## Single layers: energy above the bulk and mean nearest-neighbour distance

We ran LDA calculations in SIESTA 5.4.2 for 9 single layers and report their energy above the bulk and mean nearest-neighbour distance in the following table.

```
crystal     energy above the bulk (J/m²)  mean nearest-neighbour distance (Å)
LiBiCl4                            0.162                               2.5840
GaCuI4                             0.218                               2.7648
GaInSe2                            0.225                               2.5454
TiBrO                              0.293                               2.1501
Pt2SnSe3S3                         0.360                               2.4369
WTeS                               0.427                               2.5142
WMo3O12                            0.474                               1.7948
PbSeO3                             0.873                               1.8689
MoBiN3                             2.478                               1.9621
```

At the top of the range in energy above the bulk sits MoBiN3 with 2.478 J/m², and at the bottom LiBiCl4 with 0.162 J/m². In most cases, the crystal with the larger mean nearest-neighbour distance has the lower energy above the bulk. Compare WTeS and TiBrO: WTeS has a larger mean nearest-neighbour distance, 2.5142 Å against 2.1501 Å, and still its energy above the bulk of 0.427 J/m² is higher than the 0.293 J/m² of TiBrO.